Each row below is one of 9 point defects in crystals that contain selenium, with its distance to the site's neighbours, substitution energy and maximum gap near the Fermi level as calculated by GPAW using PBE.

```
crystal     crystal structure                             defect  mean distance to neighbours (Å)  substitution energy (eV)  max. gap near the Fermi level (eV)
ZnCdSeS                   R3m         Al-doped, cell of 28 atoms                           2.3846                     0.387                               0.542
GaSe                        –  Si-doped, sheet, cell of 36 atoms                           2.4024                     1.734                               1.572
GaAgSe2                 I-42d          S-doped, cell of 32 atoms                           2.4582                    -0.084                               0.238
Li3PSe4                 I-42m         Zn-doped, cell of 32 atoms                           2.4892                     1.658                               1.643
Cd3SeS2                  P3m1         Mn-doped, cell of 36 atoms                           2.5231                     0.403                               0.246
Ge2SnTe2Se               P3m1          S-doped, cell of 24 atoms                           2.5283                    -0.157                               0.309
Ga2In2SeS3                 Pm         Cd-doped, cell of 32 atoms                           2.6135                     1.038                               1.257
Zn5Te3Se2                 R3m         In-doped, cell of 30 atoms                           2.8670                     1.181                               0.594
BiSbTe2Se                   –   P-doped, sheet, cell of 20 atoms                           3.0158                     1.339                               0.548
```

As a rule of thumb for this set, the higher the substitution energy, the larger the maximum gap near the Fermi level, with some exceptions. One exception is P-doped BiSbTe2Se. Its substitution energy is higher than that of Cd-doped Ga2In2SeS3 (1.339 eV against 1.038 eV), yet its maximum gap near the Fermi level is smaller (0.548 eV against 1.257 eV). If you sort by substitution energy, Si-doped GaSe comes out on top with 1.734 eV, while S-doped Ge2SnTe2Se sits at the bottom with -0.157 eV. The defects are neutral, and their energies are for atoms exchanged with the pure elements.